Here 10 crystals of space group F-43m that contain oxygen are compared by their effective hole mass and lattice parameter a, each value calculated with PBE as implemented in VASP.

\begin{tabular}{lrr}
\hline
crystal & hole mass (mₑ) & a (Å) \\
\hline
Li5SbO & 0.2 & 7.8008 \\
BaLiScTeO6 & 1.0 & 7.9196 \\
LaHfAlPbO6 & 0.9 & 7.9526 \\
LaMgTlMoO6 & 1.1 & 8.0130 \\
LaScTiSnO6 & 0.9 & 8.0274 \\
Ni4SiGeO8 & 1.6 & 8.2203 \\
SrLaTlWO6 & 1.0 & 8.6349 \\
CaZnRh4O8 & 3.8 & 8.7949 \\
MgSc4ZnO8 & 1.1 & 8.8183 \\
K2ZrZnO4 & 3.2 & 8.9665 \\
\hline
\end{tabular}

If the rows are compared pairwise, the one with the larger lattice parameter a usually also has the larger effective hole mass. Against the tendency, LaScTiSnO6 combines a larger lattice parameter a than BaLiScTeO6 (8.0274 Å against 7.9196 Å) with an effective hole mass that is smaller (0.9 mₑ against 1.0 mₑ). For CaZnRh4O8 the lattice parameter a is 8.7949 Å, for MgSc4ZnO8 it is 8.8183 Å, nearly equal. Their effective hole mass, however, is 3.8 mₑ and 1.1 mₑ respectively.